### Table of mean nearest-neighbour distance and formation energy for crystals of space group R3 that contain oxygen

I ran SevenNet-0+D3(BJ) calculations in SevenNet for 18 crystals of space group R3 that contain oxygen, and the table collects their mean nearest-neighbour distance and formation energy.

<table>
<tr><th>crystal</th><th>mean nearest-neighbour distance (Å)</th><th>formation energy (eV/atom)</th></tr>
<tr><td>LaScBi2O6</td><td>2.20</td><td>−2.425</td></tr>
<tr><td>Zn2HgO3</td><td>2.03</td><td>−1.028</td></tr>
<tr><td>Sc3GaO6</td><td>2.02</td><td>−3.211</td></tr>
<tr><td>KLiTaNbO6</td><td>2.01</td><td>−2.601</td></tr>
<tr><td>AlIn3O6</td><td>2.01</td><td>−1.993</td></tr>
<tr><td>LiTa2AgO6</td><td>2.00</td><td>−2.392</td></tr>
<tr><td>MgCdGeSnO6</td><td>1.99</td><td>−1.881</td></tr>
<tr><td>TiZn2SnO6</td><td>1.97</td><td>−2.022</td></tr>
<tr><td>Mg2HfGeO6</td><td>1.97</td><td>−2.753</td></tr>
<tr><td>Sc2AlGaO6</td><td>1.94</td><td>−3.072</td></tr>
<tr><td>AlGa2InO6</td><td>1.94</td><td>−2.135</td></tr>
<tr><td>ScAl2InO6</td><td>1.93</td><td>−2.854</td></tr>
<tr><td>AlGa3O6</td><td>1.92</td><td>−2.236</td></tr>
<tr><td>MgZnGe2O6</td><td>1.91</td><td>−1.970</td></tr>
<tr><td>Mg2ZrSiO6</td><td>1.89</td><td>−2.945</td></tr>
<tr><td>Al3GaO6</td><td>1.88</td><td>−2.836</td></tr>
<tr><td>ZnCdP2O6</td><td>1.67</td><td>−1.516</td></tr>
<tr><td>ZnPO3</td><td>1.65</td><td>−1.564</td></tr>
</table>

Mean nearest-neighbour distance ranges from 1.65 Å for ZnPO3 up to 2.20 Å for LaScBi2O6. I see no clear relation between mean nearest-neighbour distance and formation energy in this table. I would not tell Zn2HgO3 and Sc3GaO6 apart by mean nearest-neighbour distance (2.03 Å and 2.02 Å), but their formation energy values, −1.028 eV/atom and −3.211 eV/atom, differ clearly.

Keep in mind that some of these crystals exist only on paper. Whether all of them can be made is not something these calculations show.